For 11 crystals of space group P4mm, the formation energy, density of states near the Fermi level and mean nearest-neighbour distance were calculated with optB86b-vdW in VASP 6.6.1 and collected in the table below.

```
crystal     formation energy (eV/atom)  DOS within 0.2 eV of the Fermi level (states/eV per atom)  mean nearest-neighbour distance (Å)
Cd4TeSeS2                        −0.46                                                      0.124                               2.6682
AlCu2Ag                          −0.07                                                      0.265                               2.5598
Cu2AgPt                          −0.02                                                      0.345                               2.5665
NiCu2Ag                           0.10                                                      0.536                               2.5191
AlCoCuW                           0.03                                                      0.591                               2.4723
Mn3GaCo3Si                       −0.17                                                      0.853                               2.4090
Mn3GaCo3Ge                       −0.07                                                      0.910                               2.4501
CrFeNiCu                          0.13                                                      1.032                               2.4357
Mn3GaCo3Sn                        0.03                                                      1.064                               2.4792
Mn3GaCo3Pb                        0.19                                                      1.095                               2.5123
ZnCrFeNi                          0.25                                                      1.381                               2.4905
```

ZnCrFeNi came out with the highest formation energy (0.25 eV/atom), while Cd4TeSeS2 had the lowest (−0.46 eV/atom). A higher density of states near the Fermi level tended to go with a higher formation energy in this table. An example that did not follow was Mn3GaCo3Si against Cu2AgPt. The density of states near the Fermi level was 0.853 states/eV per atom for Mn3GaCo3Si and 0.345 states/eV per atom for Cu2AgPt, yet the formation energy of Mn3GaCo3Si (−0.17 eV/atom) was lower than that of Cu2AgPt (−0.02 eV/atom). The 3 crystals that contain nickel had a mean formation energy of 0.16 eV/atom, the others one of −0.07 eV/atom. Along Mn3GaCo3Si −0.17 eV/atom, Mn3GaCo3Ge −0.07 eV/atom, Mn3GaCo3Sn 0.03 eV/atom, Mn3GaCo3Pb 0.19 eV/atom, one element moved down its group while the others stayed the same, and each step raised the formation energy.